**Data for crystals that contain selenium: calculated density, transverse speed of sound and Poisson's ratio**

We calculated the density, transverse speed of sound and Poisson's ratio of 16 crystals that contain selenium with PET-MAD-S 1.6. The calculations were run in UPET, and the results are collected in the table below.

```json
[
  {"crystal": "BeSe (zinc blende)", "density (g/cm³)": 4.2, "transverse speed of sound (km/s)": 3.6, "Poisson's ratio": 0.2068},
  {"crystal": "CaSn3Se4 (Pm-3m)", "density (g/cm³)": 5.4, "transverse speed of sound (km/s)": 2.2, "Poisson's ratio": 0.2770},
  {"crystal": "ZnCdSe2 (Pmc2_1)", "density (g/cm³)": 5.4, "transverse speed of sound (km/s)": 2.0, "Poisson's ratio": 0.3274},
  {"crystal": "Ge2Se3S (C2)", "density (g/cm³)": 4.2, "transverse speed of sound (km/s)": 1.9, "Poisson's ratio": 0.2273},
  {"crystal": "Li3TlTe2Se (P4/mmm)", "density (g/cm³)": 4.6, "transverse speed of sound (km/s)": 1.8, "Poisson's ratio": 0.2858},
  {"crystal": "Cd2Cu4Si2Te3Se5 (Cm)", "density (g/cm³)": 5.5, "transverse speed of sound (km/s)": 1.8, "Poisson's ratio": 0.3482},
  {"crystal": "Zn2HgTe2Se (P3m1)", "density (g/cm³)": 6.4, "transverse speed of sound (km/s)": 1.8, "Poisson's ratio": 0.3110},
  {"crystal": "TlCuSeS (Pmm2)", "density (g/cm³)": 6.6, "transverse speed of sound (km/s)": 1.7, "Poisson's ratio": 0.3573},
  {"crystal": "Zn3CdHgPbSe6 (Cm)", "density (g/cm³)": 6.3, "transverse speed of sound (km/s)": 1.7, "Poisson's ratio": 0.3190},
  {"crystal": "ZnHg2SeS2 (Cm)", "density (g/cm³)": 6.8, "transverse speed of sound (km/s)": 1.7, "Poisson's ratio": 0.3522},
  {"crystal": "Cu2HgSiTe3Se (Cc)", "density (g/cm³)": 6.3, "transverse speed of sound (km/s)": 1.6, "Poisson's ratio": 0.3569},
  {"crystal": "Zn2Pb3Te4Se (C2/m)", "density (g/cm³)": 6.9, "transverse speed of sound (km/s)": 1.5, "Poisson's ratio": 0.2530},
  {"crystal": "HgCdSe2 (R3m)", "density (g/cm³)": 6.7, "transverse speed of sound (km/s)": 1.4, "Poisson's ratio": 0.3662},
  {"crystal": "Ag3AsSe4 (Pmn2_1)", "density (g/cm³)": 5.9, "transverse speed of sound (km/s)": 1.4, "Poisson's ratio": 0.3654},
  {"crystal": "Hg4SeS3 (Pmm2)", "density (g/cm³)": 7.5, "transverse speed of sound (km/s)": 1.3, "Poisson's ratio": 0.3875},
  {"crystal": "TaNbTl6Se8 (P-43m)", "density (g/cm³)": 7.0, "transverse speed of sound (km/s)": 0.9, "Poisson's ratio": 0.3764}
]
```

The 6 crystals that contain mercury have a mean density of 6.7 g/cm³. For the others the mean is 5.6 g/cm³. As a rule, crystals with a higher density have a lower transverse speed of sound, though the tendency is not strict. Compare ZnHg2SeS2 with Ag3AsSe4: the density of ZnHg2SeS2 is higher (6.8 g/cm³ against 5.9 g/cm³), while its transverse speed of sound is higher (1.7 km/s against 1.4 km/s). This runs against the tendency.